Volume per atom, minimum optical phonon frequency, maximum zone-centre phonon frequency without LO shift and density for a set of crystals of space group R3m

Here we consider 6 crystals of space group R3m and report their volume per atom, minimum optical phonon frequency, maximum zone-centre phonon frequency without LO shift and density, which were calculated at the PET-MAD-S 1.6 level with UPET 0.3.1.

```
crystal,volume per atom (Å³),min. optical phonon at Γ (cm⁻¹),"max. phonon at Γ, no LO shift (cm⁻¹)",density (g/cm³)
NaPTeSe,24.339,-85.2,313.94,4.444
InBSbP,21.749,74.7,686.71,5.313
GaInSb2,32.011,40.6,204.07,5.551
In4BAs2N3,18.189,-371.8,1268.39,6.043
GaInN2,13.456,107.1,662.70,6.558
Hg2PCl,28.356,-29.8,301.69,6.846
```

A higher maximum zone-centre phonon frequency without LO shift generally goes along with a smaller volume per atom in this set. Among the departures from this tendency is InBSbP. Its maximum zone-centre phonon frequency without LO shift of 686.71 cm⁻¹ exceeds the 662.70 cm⁻¹ of GaInN2, whereas its volume per atom (21.749 Å³) is larger than the 13.456 Å³ found for GaInN2. Of all entries, GaInSb2 shows the largest volume per atom and GaInN2 the smallest. Some of the phonon frequencies listed in the table are negative. By the usual convention these are imaginary frequencies, and their presence shows that the structure, as given, is not stable.